This table covers 9 films that contain zinc. For each one it gives the electron affinity, minimum direct gap and ionisation energy. We calculated these with PBE+D3, using SIESTA 5.4.2. The structures used here come from an earlier relaxation with PBEsol.

```
crystal            crystal structure   film  electron affinity (eV)  minimum direct gap (eV)  ionisation energy (eV)
MgZn3SeS3(010)                    Cm  5.8 Å                   3.053                      3.1                     6.1
ZnCd3Se2S2(11-20)                R3m  8.2 Å                   4.009                      1.9                     5.9
Zn2TeSe(11-20)                   R3m  8.3 Å                   3.237                      2.1                     5.4
ZnSnO3(0001)                     R-3  4.7 Å                   3.777                      2.8                     6.6
ZnCdNCl(11-20)                   R3m  6.9 Å                   3.517                      1.2                     4.7
ZnHgO2(11-20)                   P3m1  5.0 Å                   4.171                      1.7                     5.8
Zn5Te4Se(100)                   Imm2  6.4 Å                   3.309                      2.1                     5.2
ZnSnSb2(110)                   I-42d  4.4 Å                   4.116                      0.9                     4.7
MgZnO2(110)                   P4/mmm  6.4 Å                   2.980                      2.8                     4.4
```

- In most cases, a larger minimum direct gap goes with a smaller electron affinity. There may be exceptions.
- An exception is ZnCd3Se2S2(11-20). Its minimum direct gap is larger than that of ZnCdNCl(11-20), at 1.9 eV against 1.2 eV. Its electron affinity is larger, though, at 4.009 eV against 3.517 eV.
- The same happens with ZnSnO3(0001) and Zn2TeSe(11-20). ZnSnO3(0001) has a larger minimum direct gap than Zn2TeSe(11-20), 2.8 eV compared with 2.1 eV. Its electron affinity is larger, though: 3.777 eV compared with 3.237 eV.